Table of work function and density of states near the Fermi level for films that contain silicon

Here are 8 films that contain silicon with their work function and density of states near the Fermi level. The values come from PBE calculations run in CP2K. Structures: relaxed earlier with LDA, then used as they were.

```
crystal         crystal structure    film  work function (eV)  DOS within 0.2 eV of the Fermi level (states/eV per atom)
NiSi2(111)               fluorite  15.5 Å               4.628                                                        0.3
CoNiSiGe(010)              Pmc2_1   5.7 Å               4.440                                                        0.4
WSiGe(010)                   Cmmm   8.0 Å               4.429                                                        0.5
HfSi(100)                    Pnma  13.6 Å               2.724                                                        0.5
TiVSi4(001)                  P2/c   8.7 Å               4.826                                                        0.6
MoSiGe(100)                Pmn2_1   5.0 Å               4.667                                                        0.6
TiVCo2Si2(010)             P2_1/m   5.4 Å               4.733                                                        1.2
NbNiSi(110)          half-Heusler   3.9 Å               4.393                                                        1.2
```

CoNiSiGe(010) and NbNiSi(110) have nearly the same work function (4.440 eV and 4.393 eV) but clearly different values of density of states near the Fermi level: 0.4 states/eV per atom and 1.2 states/eV per atom. Work function and density of states near the Fermi level don't follow each other in any obvious way here.